None of the values in this table are measured. The mean nearest-neighbour distance, electron affinity, minimum direct gap and surface energy of these 6 films with (001) faces come from PBEsol calculations carried out in SIESTA.

\begin{tabular}{lrrrrrr}
\hline
crystal & crystal structure & film & mean nearest-neighbour distance (Å) & electron affinity (eV) & minimum direct gap (eV) & surface energy (J/m²) \\
\hline
CsClO4(001) & F-43m & 16.2 Å & 1.778 & 1.63 & 5.346 & 0.089 \\
CsReO4(001) & I4\_1/amd & 11.0 Å & 1.957 & 3.02 & 4.150 & 0.183 \\
NaCl(001) & rock salt & 8.4 Å & 2.783 & 1.27 & 5.285 & 0.198 \\
AgCl(001) & rock salt & 10.9 Å & 2.685 & 4.45 & 2.174 & 0.232 \\
Ba2TiO4(001) & I4/mmm & 6.7 Å & 2.196 & 1.07 & 1.883 & 0.535 \\
LaNbO4(001) & I4\_1/a & 11.7 Å & 1.960 & 3.01 & 3.775 & 0.788 \\
\hline
\end{tabular}

Here surface energy and minimum direct gap tend to go in opposite directions: where the surface energy is higher, the minimum direct gap is mostly smaller. A counterexample is NaCl(001), which has a higher surface energy than CsReO4(001) (0.198 J/m² against 0.183 J/m²) and still a minimum direct gap that is larger (5.285 eV against 4.150 eV).